Computed formation energy and mean nearest-neighbour distance for crystals of space group Amm2 that contain silicon

The formation energy and mean nearest-neighbour distance of 9 crystals of space group Amm2 that contain silicon are listed in the table below. All values were calculated with PET-OMat-S in UPET.

```
crystal,formation energy (eV/atom),mean nearest-neighbour distance (Å)
Au4SiPbP4,-0.03,2.3696
V2Co4SiGe3,-0.08,2.3434
VWSi2Ge2,-0.17,2.6248
TaWSi2Ge2,-0.18,2.6899
NbWSi2Ge2,-0.21,2.6974
ZrPdSi4,-0.27,2.6155
ZrRuSi4,-0.40,2.5227
CoPdSi,-0.43,2.3347
ZrTiSi4,-0.59,2.5473
```

No clear relation between mean nearest-neighbour distance and formation energy is apparent in this table.